Calculated substitution energy and distance to the site's neighbours of cobalt-doped crystals

This table gives 9 cobalt-doped crystals and their substitution energy and distance to the site's neighbours. All values come from r2SCAN calculations run in VASP 6.6.1.

```
crystal	crystal structure	defect	substitution energy (eV)	mean distance to neighbours (Å)
Si4Ge3C	R3m	Co-doped, cell of 32 atoms	1.364	1.78
Ba6Ni5O15	R32	Co-doped, cell of 26 atoms	-0.448	1.91
CrF3	R-3c	Co-doped, cell of 32 atoms	3.938	1.93
RuB2	Pmmn	Co-doped, cell of 24 atoms	1.076	2.12
TiNiSi4	P4/mmm	Co-doped, cell of 24 atoms	-0.004	2.31
Si3Sn2C	P3m1	Co-doped, cell of 24 atoms	1.080	2.37
Al5Ni2	P6_3/mmc	Co-doped, cell of 28 atoms	0.077	2.42
AlCuTeS	I2_12_12_1	Co-doped, cell of 32 atoms	1.567	2.42
LiPd2Sn	Heusler	Co-doped, cell of 32 atoms	1.255	2.68
```

The smallest distance to the site's neighbours is found for Co-doped Si4Ge3C, with 1.78 Å. The largest is found for Co-doped LiPd2Sn, with 2.68 Å. In this table, the substitution energy and the distance to the site's neighbours show no clear relation.

The defects are neutral. Their energies are for atoms exchanged with the pure elements.